The static permittivity, volume per atom and refractive index of 6 crystals of three elements are collected here. Each value is the result of a calculation with r2SCAN in the unnamed plane-wave code.

```
crystal   structure  static relative permittivity  volume per atom (Å³)  long-wavelength refractive index
Ba2SrO3        Cmcm                         19.75                19.325                              2.01
In2Se2S          P1                         12.30                28.621                              2.49
Al5InAs6       Pmm2                         10.88                23.704                              2.95
Sc2GaN3      Cmc2_1                         21.25                12.649                              2.55
Ga2TeSe2     I4_1md                          8.78                29.172                              2.50
La3YO6           Cm                         25.14                15.719                              2.09
```

- The volume per atom is largest for Ga2TeSe2, at 29.172 Å³, and smallest for Sc2GaN3, at 12.649 Å³.
- The static permittivity mostly runs against the volume per atom. A larger volume per atom usually comes with a lower static permittivity.
- In2Se2S and Al5InAs6 go against this. Although In2Se2S has the larger volume per atom of the two (28.621 Å³ and 23.704 Å³), its static permittivity of 12.30 is higher than the 10.88 of Al5InAs6.